Calculations with PBEsol+D3 in SIESTA give the volume per atom, formation energy and minimum direct gap of the 6 crystals that contain selenium listed below.

| crystal | volume per atom (Å³) | formation energy (eV/atom) | minimum direct gap (eV) |
|---|---|---|---|
| GaAgTeSe (I2_12_12_1) | 26.7 | -0.265 | 0.411 |
| ZnCd5SeS5 (P31m) | 23.8 | -0.695 | 1.286 |
| In4Se3S (P3m1) | 27.5 | -0.546 | 0.275 |
| In4TeSe2S (P3m1) | 29.3 | -0.474 | 0.220 |
| ZnSnSe2 (R3m) | 25.9 | -0.344 | 0.393 |
| In3Se2S (Cm) | 27.4 | -0.562 | 0.373 |

Of all entries, ZnCd5SeS5 shows the largest minimum direct gap and In4TeSe2S the smallest minimum direct gap. The minimum direct gap and the volume per atom tend to move in opposite directions: a larger minimum direct gap usually comes with a smaller volume per atom. The tendency does not hold for GaAgTeSe and ZnSnSe2. The minimum direct gap of GaAgTeSe is larger (0.411 eV against 0.393 eV), but its volume per atom is larger (26.7 Å³ against 25.9 Å³).